Calculations with optB88-vdW, run in VASP, provide the effective hole mass and band gap of the 12 crystals that contain silicon listed below. The crystal structures used in these calculations had previously been relaxed with PBE.

```
crystal          hole mass (mₑ)  band gap (eV)
SiGe (R3m)                  0.2           0.53
SiGe (Cm)                   0.1           0.60
SiC (R3m)                   0.6           2.12
MgSiO3 (C2/m)               2.7           4.55
SiGePbO6 (P2)               3.1           1.44
Si4SnC5 (P3m1)              0.6           0.87
ZrSiC2 (P6_3mc)             0.7           0.89
HfSiO4 (I4_1md)             1.8           3.24
SiGeO4 (I4_1md)             1.3           2.77
SnSiO4 (I4_1md)             1.5           2.19
ZrSi3O8 (P-4m2)             1.8           3.52
Hf3Si3N8 (P-6)              3.2           2.23
```

The effective hole mass is largest for Hf3Si3N8, with 3.2 mₑ, and smallest for SiGe (Cm), with 0.1 mₑ. A larger effective hole mass is usually accompanied by a larger band gap in this table. An exception is SiGePbO6 compared with SiGeO4. Its effective hole mass is larger: 3.1 mₑ versus 1.3 mₑ. Its band gap is smaller: 1.44 eV versus 2.77 eV. For the 6 crystals that contain oxygen, the effective hole mass averages 2.0 mₑ. The other crystals have a mean value of 0.9 mₑ.